Calculated density, transverse speed of sound, elastic constant C11 and elastic constant C12 of crystals of space group R3c

All the values in the table below come from calculations, not measurements: PBEsol in VASP was used to work out the density, transverse speed of sound, elastic constant C11 and elastic constant C12 of 19 crystals of space group R3c.

<table>
<tr><th>crystal</th><th>density (g/cm³)</th><th>transverse speed of sound (km/s)</th><th>C11 (GPa)</th><th>C12 (GPa)</th></tr>
<tr><td>HfCdO3</td><td>8.92</td><td>2.9</td><td>322</td><td>161.7</td></tr>
<tr><td>Au3AsS3</td><td>8.78</td><td>1.1</td><td>49</td><td>24.4</td></tr>
<tr><td>AlBiO3</td><td>8.58</td><td>3.1</td><td>309</td><td>121.9</td></tr>
<tr><td>HfZnO3</td><td>8.49</td><td>3.1</td><td>315</td><td>154.6</td></tr>
<tr><td>Au3PS3</td><td>8.37</td><td>1.0</td><td>46</td><td>29.8</td></tr>
<tr><td>LiOsO3</td><td>8.36</td><td>3.2</td><td>286</td><td>76.0</td></tr>
<tr><td>GaInO3</td><td>6.98</td><td>3.3</td><td>324</td><td>158.2</td></tr>
<tr><td>CuSiO3</td><td>5.50</td><td>3.9</td><td>425</td><td>217.7</td></tr>
<tr><td>AlGaO3</td><td>5.27</td><td>4.8</td><td>427</td><td>168.3</td></tr>
<tr><td>ScGaO3</td><td>5.09</td><td>3.9</td><td>328</td><td>171.6</td></tr>
<tr><td>LiNbO3</td><td>4.67</td><td>3.8</td><td>202</td><td>61.4</td></tr>
<tr><td>NaNbO3</td><td>4.57</td><td>3.4</td><td>214</td><td>77.0</td></tr>
<tr><td>AgNO3</td><td>4.44</td><td>1.5</td><td>59</td><td>35.1</td></tr>
<tr><td>CsGeF3</td><td>4.18</td><td>1.1</td><td>18</td><td>11.6</td></tr>
<tr><td>AlInS3</td><td>4.11</td><td>3.1</td><td>154</td><td>72.6</td></tr>
<tr><td>MgSiO3</td><td>3.96</td><td>6.1</td><td>475</td><td>158.9</td></tr>
<tr><td>MgTiO3</td><td>3.93</td><td>4.6</td><td>321</td><td>130.2</td></tr>
<tr><td>AlGaS3</td><td>3.66</td><td>3.5</td><td>171</td><td>77.4</td></tr>
<tr><td>Na3AsS3</td><td>2.64</td><td>2.3</td><td>53</td><td>22.3</td></tr>
</table>

There is a tendency here: the higher the elastic constant C11, the higher the elastic constant C12. It does not hold for every pair. Compared with ScGaO3, MgSiO3 has the higher elastic constant C11 (475 GPa against 328 GPa), yet its elastic constant C12 of 158.9 GPa is lower than the 171.6 GPa of ScGaO3.